Here are calculated values for 17 crystals of space group P3m1, covering volume per atom, elastic constant C44 and elastic constant C12, obtained with MACE-MPA-0 using MACE. Calculations like these do not tell us whether all of these crystals can actually be made, and some of them exist only on paper.

```
crystal,volume per atom (Å³),C44 (GPa),C12 (GPa)
Si2GeSnC2,15.79,26.45,75.39
HfTa4NbC2N4,11.21,70.71,240.33
Mg4SiGeO8,11.12,65.25,73.48
Si4SnC5,11.65,101.80,102.46
MgZn2CdTe4,32.76,13.10,31.69
Al2GaB3P6,15.95,37.72,58.91
Al3CoCu,14.11,77.42,82.47
Cd4Te2SeS,32.43,11.03,30.84
CoPdGe,14.06,40.52,106.11
Pt7SiGe,15.79,34.04,226.66
ZrTiMoN3,10.78,128.00,169.75
TaCoRe,14.86,55.76,200.54
FeMoBiP,16.74,32.87,81.21
NbMo7N8,10.11,170.55,245.05
Ga6Sb5As,28.84,22.31,32.42
InCuPd,16.23,30.63,101.49
TiTa2Co8Mo,12.53,60.47,152.13
```

Looking at the volume per atom, the extremes are MgZn2CdTe4 at 32.76 Å³ and NbMo7N8 at 10.11 Å³. The elastic constant C44 and the volume per atom broadly run against each other here: where the first is higher, the second is usually smaller. One pair that goes against the trend is Si4SnC5 and Mg4SiGeO8. The elastic constant C44 is 101.80 GPa for Si4SnC5 and 65.25 GPa for Mg4SiGeO8, while the volume per atom is 11.65 Å³ and 11.12 Å³, so the volume per atom of Si4SnC5 is larger despite its higher elastic constant C44. Averaged over the 3 entries that contain nitrogen, the volume per atom is 10.70 Å³, while the remaining crystals average 18.06 Å³.